The maximum atomic spin moment and maximum shift of a host atom of strontium vacancies from calculation

The table lists the maximum atomic spin moment and maximum shift of a host atom of 12 strontium vacancies. I calculated all values with r2SCAN in VASP 6.6.1.

| crystal | crystal structure | defect | max. spin moment of an atom (μB) | max. shift of a host atom (Å) |
|---|---|---|---|---|
| Sr2SnS4 | Ama2 | Sr vacancy (8-fold site), cell of 27 atoms | 0.2 | 0.488 |
| SrO | rock salt | Sr vacancy, cell of 31 atoms | 0.3 | 0.194 |
| SrMg2N2 | P4mm | Sr vacancy, cell of 29 atoms | 0.3 | 1.793 |
| Sr2TaInO6 | C2/m | Sr vacancy, cell of 29 atoms | 0.4 | 0.314 |
| Sr2ZrRuO6 | I4/m | Sr vacancy, cell of 29 atoms | 1.9 | 0.266 |
| Sr2MnO4 | I4/mmm | Sr vacancy, cell of 27 atoms | 2.7 | 0.212 |
| SrTiO3 | cubic perovskite | Sr vacancy, cell of 34 atoms | 0.1 | 0.089 |
| SrAu2O4 | I4_1/a | Sr vacancy, cell of 27 atoms | 0.1 | 0.115 |
| SrMoO4 | I4_1/a | Sr vacancy, cell of 23 atoms | 0.5 | 0.405 |
| SrCaSi | Pnma | Sr vacancy, cell of 23 atoms | 0.2 | 0.326 |
| SrHfFe2O6 | R3 | Sr vacancy, cell of 39 atoms | 4.0 | 0.279 |
| Sr6GaN5 | P6_3/mcm | Sr vacancy, cell of 23 atoms | 0.6 | 0.429 |

Of the crystals in the table, the Sr vacancy in SrMg2N2 has the largest maximum shift of a host atom, at 1.793 Å, and the Sr vacancy in SrTiO3 has the smallest maximum shift of a host atom, at 0.089 Å. Knowing the maximum atomic spin moment of a crystal in this set says little about its maximum shift of a host atom.